Using MACE-MPA-0+D3(BJ) in MACE 0.3.16, defect formation energy and maximum shift of a host atom were calculated for 17 hydrogen interstitials in crystals that contain oxygen, and the table gives the results.

| crystal | crystal structure | defect | defect formation energy (eV) | max. shift of a host atom (Å) |
|---|---|---|---|---|
| Mg3ZnO4 | P4/mmm | H interstitial, +1.6% biaxial strain in the (001) plane, cell of 33 atoms | 2.2 | 0.4 |
| SiO2 | Pnnm | H interstitial, +0.8% biaxial strain in the (100) plane, cell of 25 atoms | 1.6 | 0.2 |
| ZrSO | P4/nmm | H interstitial, cell of 49 atoms | 1.4 | 0.1 |
| LaAlO3 | Imma | H interstitial, cell of 41 atoms | 1.1 | 0.4 |
| AlInO3 | R3c | H interstitial, cell of 41 atoms | 0.9 | 0.1 |
| SrO | rock salt | H interstitial, cell of 33 atoms | 0.7 | 0.2 |
| ZrHf3O8 | I-42m | H interstitial, cell of 25 atoms | 0.6 | 0.5 |
| Ga2CdO4 | spinel | H interstitial, cell of 29 atoms | 0.6 | 0.4 |
| Ba2TaGaO6 | P4/mmm | H interstitial, cell of 31 atoms | 0.2 | 0.3 |
| La2SO2 | P-3m1 | H interstitial, cell of 31 atoms | 0.1 | 0.1 |
| ZrTiO4 | I4_1/a | H interstitial, cell of 25 atoms | 0.1 | 0.3 |
| In2O3 | Ia-3 | H interstitial, cell of 41 atoms | −0.1 | 0.3 |
| Ru2Bi2O7 | Fd-3m | H interstitial, cell of 45 atoms | −0.1 | 0.3 |
| CsAgO | I4/mmm | H interstitial, cell of 37 atoms | −0.1 | 0.3 |
| Mg2SnO4 | spinel | H interstitial, cell of 29 atoms | −0.2 | 0.3 |
| CdH2O2 | P-3m1 | H interstitial, +1% biaxial strain in the (0001) plane, cell of 46 atoms | −0.3 | 0.9 |
| TiO2 | P4_2/mnm | H interstitial, cell of 25 atoms | −0.3 | 0.3 |

Here, knowing the defect formation energy of a crystal says little about its maximum shift of a host atom.